## Crystals that contain thorium and their calculated volume per atom and density

Calculations with MACE-MPA-0, carried out in MACE, provide the volume per atom and density of the 14 crystals that contain thorium listed in the table below.

| crystal | volume per atom (Å³) | density (g/cm³) |
|---|---|---|
| ThZrTiO6 (Cm) | 14.3 | 6.037 |
| ThLi2N2 (P-3) | 13.1 | 6.948 |
| ThPS (P4/nmm) | 21.2 | 7.708 |
| Th2P2SeS (P2_1/m) | 22.1 | 7.984 |
| ThAs2 (P4/nmm) | 24.2 | 8.748 |
| Th3Y (Cu3Au type) | 32.3 | 10.079 |
| ThBiSe (P4/nmm) | 28.5 | 10.094 |
| ThNi5 (P6/mmm) | 14.1 | 10.331 |
| ThInNi (P-62m) | 21.7 | 10.345 |
| ThReB4 (Cmmm) | 11.2 | 11.438 |
| Th2Au (I4/mcm) | 28.1 | 13.011 |
| ThAu2 (P6/mmm) | 23.0 | 15.071 |
| Th2Au3Pt (P-6m2) | 22.7 | 15.217 |
| ThPt2 (cubic Laves) | 20.0 | 17.228 |

There is no evident relation in this table between the density of a crystal and its volume per atom. The relation used throughout is that density equals mean atomic mass over volume per atom. Expressed in u and Å³, this ratio is converted to g/cm³ by a factor of 1.6605. Of the crystals in the table, Th3Y has the largest volume per atom (32.3 Å³) and ThReB4 the smallest (11.2 Å³).